A table of minimum direct gap, electron affinity and ionisation energy for films with (010) faces

In this section we turn to 13 films with (010) faces, whose minimum direct gap, electron affinity and ionisation energy were calculated with PBE+D3 using CP2K and are set out in the table below. The crystal structures used here had been relaxed beforehand with PBEsol.

```json
[
  {"crystal": "BiF3(010)", "crystal structure": "Pnma", "film": "7.2 Å", "minimum direct gap (eV)": 4.43, "electron affinity (eV)": 4.1, "ionisation energy (eV)": 8.5},
  {"crystal": "CsPbBr3(010)", "crystal structure": "Pnma", "film": "9.1 Å", "minimum direct gap (eV)": 3.21, "electron affinity (eV)": 2.6, "ionisation energy (eV)": 5.8},
  {"crystal": "KHS(010)", "crystal structure": "P2_1/m", "film": "9.7 Å", "minimum direct gap (eV)": 3.16, "electron affinity (eV)": 1.8, "ionisation energy (eV)": 4.9},
  {"crystal": "SiGeO4(010)", "crystal structure": "Cmmm", "film": "12.3 Å", "minimum direct gap (eV)": 2.34, "electron affinity (eV)": 5.4, "ionisation energy (eV)": 7.7},
  {"crystal": "MgZn3O4(010)", "crystal structure": "Cm", "film": "4.9 Å", "minimum direct gap (eV)": 1.92, "electron affinity (eV)": 3.9, "ionisation energy (eV)": 5.8},
  {"crystal": "Zn2Cd2TeSe3(010)", "crystal structure": "Cm", "film": "6.3 Å", "minimum direct gap (eV)": 1.86, "electron affinity (eV)": 3.7, "ionisation energy (eV)": 5.6},
  {"crystal": "SnO2(010)", "crystal structure": "Pbca", "film": "9.7 Å", "minimum direct gap (eV)": 1.66, "electron affinity (eV)": 6.7, "ionisation energy (eV)": 8.2},
  {"crystal": "Li2Ga2Se3S(010)", "crystal structure": "Cm", "film": "7.9 Å", "minimum direct gap (eV)": 1.39, "electron affinity (eV)": 4.3, "ionisation energy (eV)": 5.6},
  {"crystal": "AlGaInAs3(010)", "crystal structure": "Imm2", "film": "8.2 Å", "minimum direct gap (eV)": 1.20, "electron affinity (eV)": 4.0, "ionisation energy (eV)": 5.0},
  {"crystal": "Ge7C(010)", "crystal structure": "Cm", "film": "3.8 Å", "minimum direct gap (eV)": 0.80, "electron affinity (eV)": 4.3, "ionisation energy (eV)": 5.0},
  {"crystal": "CdAs(010)", "crystal structure": "Pbca", "film": "7.8 Å", "minimum direct gap (eV)": 0.79, "electron affinity (eV)": 3.8, "ionisation energy (eV)": 4.5},
  {"crystal": "Al2GaIn3N6(010)", "crystal structure": "Cm", "film": "5.0 Å", "minimum direct gap (eV)": 0.65, "electron affinity (eV)": 4.4, "ionisation energy (eV)": 5.0},
  {"crystal": "ZnHg2Te2S(010)", "crystal structure": "Imm2", "film": "8.8 Å", "minimum direct gap (eV)": 0.55, "electron affinity (eV)": 4.1, "ionisation energy (eV)": 4.6}
]
```

The highest ionisation energy in the table belongs to BiF3(010) and the lowest to CdAs(010), the two values being 8.5 eV and 4.5 eV. Comparing the minimum direct gap with the ionisation energy, one finds that the two mostly rise together, a larger minimum direct gap going with a higher ionisation energy in most of the table. A departure from this tendency is seen for KHS(010) and Li2Ga2Se3S(010). Of the two, KHS(010) has the larger minimum direct gap, 3.16 eV compared with 1.39 eV, whereas its ionisation energy, 4.9 eV, is lower than the 5.6 eV of Li2Ga2Se3S(010). CsPbBr3(010) and SnO2(010) form another such case. The minimum direct gap of CsPbBr3(010) (3.21 eV) is larger than that of SnO2(010) (1.66 eV), and still the ionisation energy of CsPbBr3(010) is lower, at 5.8 eV compared with 8.2 eV. A mean ionisation energy of 7.2 eV is found for the 3 crystals that contain oxygen, and of 5.5 eV for the rest.